## Crystals that contain vanadium: calculated formation energy and minimum direct gap

For 20 crystals that contain vanadium, the following table gives the formation energy and minimum direct gap. These values come from calculations with PBE, carried out in CP2K. Unlike the other columns, the mean atomic mass is not computed from the calculations. It is fixed by the formula alone.

```
crystal            formation energy (eV/atom)  minimum direct gap (eV)  mean atomic mass (u)
V2Pb2O7 (Fd-3m)                         -1.78                    0.325                    57
VGaSb4Se10 (Cm)                         -0.24                    0.403                    87
V2S5 (Pmmn)                             -0.56                    0.592                    37
LiVS3 (R3c)                             -0.76                    0.647                    31
VInC2 (P6_3mc)                           0.66                    0.671                    47
LuVS4 (I4_1/amd)                        -1.23                    0.687                    59
VSn2SbO6 (Amm2)                         -1.51                    1.268                    51
VCu3S4 (P-43m)                          -0.64                    1.344                    46
VGaO4 (Pmc2_1)                          -1.94                    1.415                    31
Ba3V2CdO9 (P-3m1)                       -2.45                    1.418                    51
VPb2SbO6 (Amm2)                         -1.57                    1.610                    68
VGe2SbO6 (Amm2)                         -1.43                    1.640                    41
TaV2SbO10 (P4)                          -2.08                    1.679                    40
Hf2VAlO8 (I-4)                          -3.05                    1.776                    47
YV2InO8 (I-4)                           -2.48                    1.941                    36
NbVO5 (Pmn2_1)                          -2.42                    1.965                    32
Mg2VInO6 (Cc)                           -2.12                    2.175                    31
Li4VInO6 (Cm)                           -2.05                    2.570                    24
LuVO4 (I4_1/amd)                        -2.99                    2.865                    48
Ba2VSbO6 (Amm2)                         -2.35                    2.941                    54
```

A general trend links the two properties, in that a larger minimum direct gap usually comes with a lower formation energy. VCu3S4 and V2Pb2O7 run against this tendency. VCu3S4 has the larger minimum direct gap (1.344 eV against 0.325 eV), while its formation energy of -0.64 eV/atom is higher than the -1.78 eV/atom of V2Pb2O7. Another case runs against the tendency too. The minimum direct gap of Li4VInO6 is larger than that of Ba3V2CdO9, 2.570 eV as against 1.418 eV, but Li4VInO6 shows a higher formation energy, -2.05 eV/atom as opposed to -2.45 eV/atom. The sequence VGe2SbO6 1.640 eV, VSn2SbO6 1.268 eV, VPb2SbO6 1.610 eV replaces a single element by the next one down its group, but the minimum direct gap does not change in one direction all the way. If we separate out the 14 crystals that contain oxygen, their mean minimum direct gap is 1.828 eV, while the others average 0.724 eV. The minimum direct gap ranges from 0.325 eV for V2Pb2O7 up to 2.941 eV for Ba2VSbO6, so these two crystals mark the smallest and the largest minimum direct gap in the table. Calculations like these leave open whether every crystal listed here can be made. Some of them exist only on paper.